Table of volume per atom and density for crystals that contain hafnium

What follows is a table of volume per atom and density for 11 crystals that contain hafnium, computed with UPET 0.3.1 at the PET-OMat-S level. No calculation is needed for the mean atomic mass, which is obtained from the composition given by the formula. Not every crystal here is known to be makeable, since calculations of this kind do not settle that question, and some exist only on paper.

| crystal | structure | volume per atom (Å³) | mean atomic mass (u) | density (g/cm³) |
|---|---|---|---|---|
| HfTi2MoO8 | Pmmm | 11.570 | 41.5 | 5.96 |
| ZrHf3O8 | Amm2 | 11.324 | 62.9 | 9.22 |
| HfTi2CrN4 | P2/m | 9.991 | 47.8 | 7.94 |
| Hf2TiO6 | C222 | 23.251 | 55.6 | 3.97 |
| HfNiSi2 | Pmn2_1 | 14.212 | 73.3 | 8.57 |
| YHfTi2 | Pmm2 | 22.232 | 90.8 | 6.78 |
| Hf3VO8 | C222 | 13.499 | 59.5 | 7.32 |
| HfSi2N4 | Pm | 12.492 | 41.5 | 5.52 |
| HfZnCd | Pma2 | 18.938 | 118.8 | 10.41 |
| BaSrZrHfO6 | P4/mmm | 14.677 | 59.1 | 6.68 |
| HfWSi | P3m1 | 17.979 | 130.1 | 12.02 |

The density ranges from 3.97 g/cm³ for Hf2TiO6 up to 12.02 g/cm³ for HfWSi. As a rule, though not without exceptions, the crystals whose density is higher are also those whose mean atomic mass is higher. Set against Hf2TiO6, HfTi2MoO8 breaks the pattern: with 5.96 g/cm³ its density is higher than the 3.97 g/cm³ of Hf2TiO6, but with 41.5 u its mean atomic mass is lower than the 55.6 u of Hf2TiO6. Even with heavier atoms, Hf2TiO6 ends up less dense than HfTi2MoO8, because its volume per atom of 23.251 Å³ exceeds the 11.570 Å³ of HfTi2MoO8 by enough to compensate. Since density is simply mean atomic mass over volume per atom, nothing else is needed to explain this. Averaged over the 4 crystals that contain titanium, the density is 6.16 g/cm³. For the remaining crystals the mean is 8.53 g/cm³.